This table gives calculated values of the band gaps for 13 crystals of space group P4/mmm. The calculations used GLLB-SC as implemented in GPAW. Structural relaxation was done beforehand with PBEsol, a different method from that of the calculations themselves. Mean atomic masses are given for reference. They follow from the chemical formulas and are not results of the calculations.

```
crystal,mean atomic mass (u),band gap (eV)
Ba2ZrTiO6,51,3.9
K2NbSbO6,39,2.5
SrPbSe2,113,1.5
Ba2SeS,96,4.1
Sr2ZrHfO6,54,6.6
CdPbF4,66,5.2
Ca2SeS,48,4.2
BaSrF4,50,12.2
Ba2ZrHfO6,64,6.3
Sr2TeS,84,3.7
LiAgCl2,46,2.8
NbAlPb2O6,63,2.1
GaAlN2,31,2.6
```

In this table, the band gap and the mean atomic mass show no clear relation to each other.